Calculated values of mean nearest-neighbour distance and energy above the bulk are given below for 20 sheets that contain titanium. All were obtained with rev-vdW-DF2 using VASP 6.6.1.

\begin{tabular}{lrrr}
\hline
crystal & form & mean nearest-neighbour distance (Å) & energy above the bulk (J/m²) \\
\hline
TiTaSnS6 & single layer & 2.415 & 0.3 \\
TiPtTeSe3 & 2 layers & 2.520 & 0.4 \\
TiCdNiTe4 & single layer & 2.744 & 0.4 \\
HfTiTe2Se2 & single layer & 2.658 & 0.4 \\
ZrTiTe4 & single layer & 2.811 & 0.4 \\
TiMnSe3 & 3 layers & 2.536 & 0.4 \\
TiSnTe2Se2 & 2 layers & 2.665 & 0.4 \\
ZrTi2SnS8 & single layer & 2.454 & 0.3 \\
TiSnSe3S & 2 layers & 2.535 & 0.3 \\
TiCrTe4 & single layer & 2.712 & 0.4 \\
ZrHf2TiSe8 & 2 layers & 2.612 & 0.3 \\
TiPtTe2Se2 & 2 layers & 2.581 & 0.4 \\
TiTe2 & 4 layers & 2.789 & 0.4 \\
TiNiBr2O2 & 2 layers & 2.144 & 0.3 \\
TiMnS2Br2 & single layer & 2.476 & 0.3 \\
TiSe2 & 3 layers & 2.554 & 0.4 \\
Hf4TiSnS12 & single layer & 2.509 & 0.3 \\
TiPbCl6 & 2 layers & 2.419 & 0.2 \\
TiS2 & 5 layers & 2.438 & 0.4 \\
TiSnSe2S2 & 2 layers & 2.511 & 0.3 \\
\hline
\end{tabular}

The mean nearest-neighbour distance ranges from 2.144 Å for TiNiBr2O2 to 2.811 Å for ZrTiTe4. Crystals with a higher energy above the bulk tend to have a larger mean nearest-neighbour distance as well. An exception is formed by TiS2 and ZrHf2TiSe8: the energy above the bulk of TiS2 (0.4 J/m²) is higher than that of ZrHf2TiSe8 (0.3 J/m²), yet its mean nearest-neighbour distance (2.438 Å) is smaller than that of ZrHf2TiSe8 (2.612 Å).